# Distance to the site's neighbours, maximum gap near the Fermi level and change in volume per atom of point defects in crystals that contain aluminium

The table below lists the distance to the site's neighbours, maximum gap near the Fermi level and change in volume per atom of 6 point defects in crystals that contain aluminium, all of which I calculated with PBE in ABINIT.

| crystal | crystal structure | defect | mean distance to neighbours (Å) | max. gap near the Fermi level (eV) | change in volume (%) |
|---|---|---|---|---|---|
| AlInP2 | P3m1 | Pb-doped, cell of 36 atoms | 2.736 | 0.3 | 2.45 |
| InAlN2 | P3m1 | Cd-doped, cell of 36 atoms | 2.287 | 0.6 | 2.21 |
| Al3GaS6 | R3 | 16.7% P | 2.540 | 1.0 | 2.49 |
| Ga3AlN4 | Pm | 25% C | 2.018 | 1.3 | 3.48 |
| Al5GaN6 | P31m | 16.7% C | 1.984 | 2.9 | 3.08 |
| Al2O3 | R-3c | Zr-doped, cell of 40 atoms | 2.141 | 5.4 | 3.45 |

The largest maximum gap near the Fermi level in the table belongs to Zr-doped Al2O3 (5.4 eV), the smallest to Pb-doped AlInP2 (0.3 eV). I see a general tendency for the distance to the site's neighbours to be smaller in crystals whose maximum gap near the Fermi level is larger. Compare Al3GaS6 with 16.7% P and Cd-doped InAlN2. Although the maximum gap near the Fermi level of Al3GaS6 with 16.7% P (1.0 eV) is larger than that of Cd-doped InAlN2 (0.6 eV), the distance to the site's neighbours of Al3GaS6 with 16.7% P (2.540 Å) is larger than that of Cd-doped InAlN2 (2.287 Å).